**Status of the substitution energy, distance to the site's neighbours and change in volume per atom calculations for chlorine-doped crystals**

In this round I calculated substitution energy, distance to the site's neighbours and change in volume per atom for 12 chlorine-doped crystals using UPET 0.3.1 with PET-MAD-S 1.6, and I list the values here.

| crystal | crystal structure | defect | substitution energy (eV) | mean distance to neighbours (Å) | change in volume (%) |
|---|---|---|---|---|---|
| ZrTe | WC type | Cl-doped, cell of 36 atoms | 0.629 | 2.86 | −1.314 |
| In2IBr | Amm2 | Cl-doped, cell of 24 atoms | −0.150 | 2.77 | −0.546 |
| CdTe | wurtzite | Cl-doped, cell of 36 atoms | −0.349 | 2.91 | −0.435 |
| ReMoTe2S2 | Imm2 | Cl-doped, cell of 24 atoms | 0.493 | 2.41 | −0.119 |
| TiSn3Se2S6 | Cm | Cl-doped, cell of 24 atoms | −1.276 | 2.72 | 0.680 |
| BAs | zinc blende | Cl-doped, cell of 54 atoms | 2.378 | 2.30 | 0.860 |
| Pb3SeS2 | P-3m1 | Cl-doped, cell of 24 atoms | −0.181 | 3.12 | 0.975 |
| Ti4TaAl2C3 | R3m | Cl-doped, cell of 40 atoms | 1.526 | 2.30 | 1.270 |
| Ti7WC4 | R3m | Cl-doped, cell of 24 atoms | 1.661 | 2.28 | 2.231 |
| ZrHf2CN2 | P3m1 | Cl-doped, cell of 24 atoms | 2.258 | 2.49 | 2.933 |
| Zr2W2C3 | R3m | Cl-doped, cell of 28 atoms | 1.713 | 2.51 | 3.057 |
| SiC | P6_3mc | Cl-doped, cell of 32 atoms | 3.696 | 2.35 | 3.902 |

I find the highest substitution energy for Cl-doped SiC, at 3.696 eV, and the lowest substitution energy for Cl-doped TiSn3Se2S6, at −1.276 eV. As far as I can see, the substitution energy tends to run against the distance to the site's neighbours: where the distance to the site's neighbours is larger, the substitution energy is usually lower.

I note an exception in Cl-doped ZrHf2CN2 compared with Cl-doped Ti4TaAl2C3: its distance to the site's neighbours is larger (2.49 Å versus 2.30 Å), while its substitution energy is higher (2.258 eV versus 1.526 eV). The 5 crystals that contain carbon have a mean substitution energy of 2.171 eV, while the others average 0.221 eV. I treat the defects as neutral, with energies for atoms exchanged with the pure elements.